**Calculated density and volume per atom of crystals of four elements**

For this report, the density and volume per atom of 9 crystals of four elements were calculated with SevenNet-0 using SevenNet, and the results are collected in the following table. While the other values come from the calculations, the mean atomic mass is fixed by the formula of each crystal.

| crystal | density (g/cm³) | mean atomic mass (u) | volume per atom (Å³) |
|---|---|---|---|
| Sc2AlIn2N5 (Imm2) | 5.952 | 42 | 11.623 |
| ZrTaAlC3 (Imm2) | 8.048 | 56 | 11.527 |
| Li2GePbS4 (I-4) | 3.580 | 53 | 24.462 |
| TaWCN (Cm) | 14.772 | 98 | 10.983 |
| ZrTiSi3Ge (C2) | 5.165 | 49 | 15.860 |
| SiSbAsO7 (P6_3) | 3.877 | 34 | 14.424 |
| HfIrRu2O8 (Pmmm) | 8.529 | 58 | 11.371 |
| Y2TiAlO6 (Fm-3m) | 5.258 | 35 | 11.010 |
| GaInAsN (R3m) | 5.758 | 68 | 19.715 |

The two ends of the range of volume per atom are Li2GePbS4, with the largest volume per atom of 24.462 Å³, and TaWCN, with the smallest volume per atom of 10.983 Å³. There is a tendency in the table for a larger volume per atom to go together with a lower density, even if not every crystal fits it. An example that breaks the trend is Sc2AlIn2N5, whose volume per atom of 11.623 Å³ is larger than the 11.010 Å³ of Y2TiAlO6, but whose density of 5.952 g/cm³ is higher than the 5.258 g/cm³ of Y2TiAlO6. Density is the mean atomic mass divided by the volume per atom, so a larger volume per atom can be offset by heavier atoms. This is what happens for Sc2AlIn2N5: its average atomic mass is 42 u, compared with 35 u for Y2TiAlO6, which makes it the denser of the two even though its atoms take up more room. The crystals GaInAsN and SiSbAsO7 break the pattern as well, since GaInAsN combines the larger volume per atom of the two (19.715 Å³ vs. 14.424 Å³) with a higher density (5.758 g/cm³ vs. 3.877 g/cm³). Although GaInAsN has the larger volume per atom, it is the denser of the two. This is because its atoms are heavier on average, at 68 u compared with 34 u for SiSbAsO7, and density is the mean atomic mass divided by the volume per atom. In terms of volume per atom, TaWCN and Y2TiAlO6 are almost the same (10.983 Å³ against 11.010 Å³), whereas their density is clearly different (14.772 g/cm³ against 5.258 g/cm³).